## Comparing band gap and mean nearest-neighbour distance in crystals of four elements

The table below collects the band gap and mean nearest-neighbour distance for 9 crystals of four elements, computed with SCAN in VASP 6.6.1. One column doesn't come from the calculations at all. The mean atomic mass follows directly from each formula.

| crystal | structure | band gap (eV) | mean nearest-neighbour distance (Å) | mean atomic mass (u) |
|---|---|---|---|---|
| Al3GaB2N6 | P3m1 | 4.07 | 1.72 | 21.36 |
| Si2Ge3Pb2C | Pmm2 | 0.00 | 2.25 | 87.56 |
| CdHgTeSe | Pmm2 | 0.00 | 2.70 | 129.89 |
| Sc2AlInO6 | P-6m2 | 2.98 | 2.00 | 32.77 |
| ZrTaNbSi6 | P2 | 0.00 | 2.58 | 59.29 |
| GeSnSeS | R3m | 0.41 | 2.68 | 75.59 |
| MgCd2AsP | P3m1 | 0.53 | 2.69 | 71.00 |
| Ta2PbBi2O9 | I4/mmm | 2.07 | 2.10 | 80.79 |
| La2ScAlO6 | R-3 | 4.99 | 2.03 | 44.58 |

- There's a trend here: go to a larger mean nearest-neighbour distance and the band gap tends to be smaller.
- One exception is MgCd2AsP against Si2Ge3Pb2C: MgCd2AsP has the larger mean nearest-neighbour distance (2.69 Å against 2.25 Å), yet its band gap is larger, 0.53 eV against 0.00 eV.
- Of all the crystals here, CdHgTeSe gives the largest mean nearest-neighbour distance, 2.70 Å, and Al3GaB2N6 the smallest mean nearest-neighbour distance, 1.72 Å.
- Now Sc2AlInO6 and La2ScAlO6 are almost equal in mean nearest-neighbour distance, 2.00 Å and 2.03 Å, yet their band gap differs clearly, 2.98 eV against 4.99 eV.